Table of band gaps for crystals that contain caesium

The table below gives the band gaps of 12 crystals that contain caesium, as calculated with PBE in Quantum ESPRESSO 7.5. Structural relaxation had been carried out beforehand with PBEsol. No calculation was needed for the mean atomic mass, since it follows from the formula.

```
crystal            structure  mean atomic mass (u)  band gap (eV)
CsPbI3                  Pnma                 144.2           2.48
Cs2BaSnI6               P4/m                 128.3           1.56
Cs2SnI6                Fm-3m                 127.3           0.00
CsSnI3      cubic perovskite                 126.5           0.20
Cs2BrF               Heusler                  91.2           4.97
CsPbCl3                  R3m                  89.3           1.96
Cs2SiAs2                Ibam                  88.7           1.12
Cs2AgSbCl6             Fm-3m                  70.8           1.23
Cs2RuCl6               Fm-3m                  64.4           0.00
CsKOs4O12              I-4m2                  62.5           0.00
Cs2LiMoF6              Fm-3m                  48.3           2.13
CsMo2BO8               P-3m1                  38.6           3.45
```

No clear tendency is found when the mean atomic mass is compared with the band gap in this set. For the 3 crystals that contain tin, the mean band gap is 0.59 eV. For the remaining ones, it is 1.93 eV.